**Crystals that contain nitrogen, calculated minimum direct gaps**

Calculated values of minimum direct gaps for 14 crystals that contain nitrogen follow. Method: r2SCAN+rVV10. Program: VASP. All calculations use structures relaxed earlier with rev-vdW-DF2. The mean atomic mass is taken from the formula, not from any calculation. Calculations of this kind do not show whether all of these crystals can be made. Some exist only on paper.

| crystal | structure | mean atomic mass (u) | minimum direct gap (eV) |
|---|---|---|---|
| AlInBN3 | P3m1 | 32 | 0.20 |
| AlIn3B2N6 | Amm2 | 40 | 0.23 |
| GaB5P3N3 | P-6m2 | 22 | 0.78 |
| InBN2 | Pmmn | 38 | 0.85 |
| YAlBN3 | P3m1 | 28 | 1.16 |
| AlInBN3 | Cmcm | 32 | 1.56 |
| B2SbN3 | P-3m1 | 31 | 1.75 |
| Al3B3PN5 | Amm2 | 18 | 1.84 |
| BSbN2 | P-3m1 | 40 | 2.26 |
| AlIn2B3N6 | P-6 | 31 | 2.35 |
| Al3B5N8 | Pm | 15 | 2.57 |
| AlBN2 | Pmma | 16 | 3.07 |
| AlB2N3 | P6_3/mcm | 15 | 3.52 |
| BN | zinc blende | 12 | 9.49 |

BN has the largest minimum direct gap in the table (9.49 eV), AlInBN3 (P3m1) the smallest minimum direct gap (0.20 eV). Where the mean atomic mass is higher, the minimum direct gap is mostly smaller. BSbN2 and GaB5P3N3 run against the tendency. BSbN2 has the higher mean atomic mass, 40 u against 22 u, yet the larger minimum direct gap, 2.26 eV against 0.78 eV.